**Crystals of three elements: elastic constant C12, elastic constant C13, density and elastic constant C44**

The table lists the elastic constant C12, elastic constant C13, density and elastic constant C44 of 12 crystals of three elements, calculated with MACE-MPA-0 in MACE.

| crystal | structure | C12 (GPa) | C13 (GPa) | density (g/cm³) | C44 (GPa) |
|---|---|---|---|---|---|
| MnMoN2 | P-6m2 | 142.94 | 133.20 | 8.059 | 146 |
| NbV2O6 | P-3m1 | 155.44 | 183.32 | 5.389 | 123 |
| MnFeNi2 | I-4m2 | 146.37 | 114.23 | 8.138 | 116 |
| NbCrMo | P3m1 | 206.19 | 205.95 | 8.806 | 111 |
| Ta5V5N12 | P321 | 160.81 | 115.39 | 9.774 | 103 |
| AlCu2Ir | P4/mmm | 175.98 | 180.31 | 11.057 | 89 |
| Zn3CdO4 | P4/mmm | 98.92 | 129.46 | 6.929 | 60 |
| NiPdGe | P-62m | 178.69 | 134.85 | 9.518 | 58 |
| Al3Ni2Au3 | P4mm | 122.59 | 109.80 | 10.906 | 55 |
| Zn4CdO5 | R3m | 86.03 | 80.58 | 5.691 | 27 |
| Si8SnC | R3m | 54.36 | 54.80 | 2.982 | 26 |
| NaAgO | R3m | 44.72 | 45.26 | 5.059 | 22 |

With 11.057 g/cm³, AlCu2Ir has the highest density in the table, while Si8SnC has the lowest, 2.982 g/cm³. Crystals with a higher elastic constant C12 mostly also have a higher density. One exception is NbV2O6. Its elastic constant C12 is higher than that of Al3Ni2Au3 (155.44 GPa against 122.59 GPa), but its density, 5.389 g/cm³, is lower than that of Al3Ni2Au3, 10.906 g/cm³. NbCrMo and Ta5V5N12 also deviate from the trend: NbCrMo has the higher elastic constant C12 (206.19 GPa against 160.81 GPa), but its density is lower (8.806 g/cm³ against 9.774 g/cm³). Averaged over the 4 crystals that contain oxygen, the density is 5.767 g/cm³, compared with 8.655 g/cm³ for the remaining crystals.